**Bulk modulus, Poisson's ratio, Debye temperature and effective electron mass across a set of crystals of space group P-42m that contain sulfur**

The table below lists the bulk modulus, Poisson's ratio, Debye temperature and effective electron mass of 7 crystals of space group P-42m that contain sulfur, which I calculated with PBEsol in GPAW 26.7.0.

| crystal | bulk modulus (GPa) | Poisson's ratio | elastic Debye temperature (K) | electron mass (mₑ) |
|---|---|---|---|---|
| Cd4Te2SeS | 48.8 | 0.360 | 176.07 | 0.05 |
| Cd4TeSe2S | 51.8 | 0.364 | 182.84 | 0.05 |
| Zn4Te2SeS | 58.5 | 0.299 | 257.82 | 0.10 |
| Zn4TeSeS2 | 65.7 | 0.304 | 288.25 | 0.13 |
| ZnIn2S4 | 43.4 | 0.275 | 267.70 | 0.18 |
| Ga5CuS8 | 49.2 | 0.251 | 332.71 | 0.19 |
| Li2VCuS4 | 18.4 | 0.298 | 225.48 | 2.02 |

- The Poisson's ratio and the effective electron mass tended to move in opposite directions: where the Poisson's ratio was higher, the effective electron mass was mostly smaller.
- This did not hold for Zn4TeSeS2 compared with Zn4Te2SeS. With a higher Poisson's ratio of 0.304 against 0.299, Zn4TeSeS2 still had a larger effective electron mass, 0.13 mₑ against 0.10 mₑ.
- A close pair in Poisson's ratio was Zn4Te2SeS and Li2VCuS4, at 0.299 and 0.298. Their effective electron mass was not close at all: 0.10 mₑ and 2.02 mₑ.
- The 4 crystals that contain selenium had a mean effective electron mass of 0.08 mₑ, against 0.80 mₑ for the rest.